## Computed elastic constants C11 for crystals of space group P3m1 that contain oxygen

For 10 crystals of space group P3m1 that contain oxygen, the table gives the elastic constants C11 as calculated with MACE-MPA-0 in MACE. Unlike the other columns, the mean atomic mass is fixed by the formula alone.

```
crystal    mean atomic mass (u)  C11 (GPa)
Zn2CdSnO4                  53.2     115.13
ZrHgCO                     80.0     122.74
Zn3SnO4                    47.4     139.10
CdCu2O3                    47.9     140.84
SrHfCO                     73.5     143.74
La2LuScO6                  59.4     153.96
NaLiNbO2                   31.0     186.13
NbAlCO                     37.0     186.99
MgZn4CoO6                  36.7     189.52
MgZnO2                     30.4     194.38
```

In the table, the highest elastic constant C11 belongs to MgZnO2 (194.38 GPa) and the lowest elastic constant C11 to Zn2CdSnO4 (115.13 GPa). On the whole, the mean atomic mass falls as the elastic constant C11 rises, though not in every case. A counterexample is La2LuScO6, whose elastic constant C11 of 153.96 GPa is higher than the 139.10 GPa of Zn3SnO4, while its mean atomic mass, 59.4 u, is higher than the 47.4 u found for Zn3SnO4. These calculations say nothing about whether all the crystals can be made. Some of them exist only on paper.